**Crystals that contain cobalt: calculated elastic constant C12, elastic constant C44 and maximum zone-centre phonon frequency without LO shift**

Listed are 9 crystals that contain cobalt with their elastic constant C12, elastic constant C44 and maximum zone-centre phonon frequency without LO shift, as calculated by LDA in SIESTA.

```
crystal               C12 (GPa)  C44 (GPa)  max. phonon at Γ, no LO shift (cm⁻¹)
Al5Co (R-3c)               91.8          9                                   424
FeCoTe2 (P-4m2)            40.6         22                                   309
VCoSi (half-Heusler)      143.0        113                                   384
Al3Co2 (P-3m1)            111.7         86                                   405
ZnCo (CsCl type)          191.0        161                                   285
TaCo6W (P-6m2)            228.2        139                                   320
CoSi (P2_13)              168.0        138                                   452
Zr4CoIr3Sb4 (P-43m)       122.1         79                                   253
Co3N4 (Fd-3m)             288.0         80                                   800
```

At the ends of the range of the maximum zone-centre phonon frequency without LO shift stand Co3N4 (800 cm⁻¹) and Zr4CoIr3Sb4 (253 cm⁻¹). A clear connection between the elastic constant C12 and the maximum zone-centre phonon frequency without LO shift is not apparent in these data.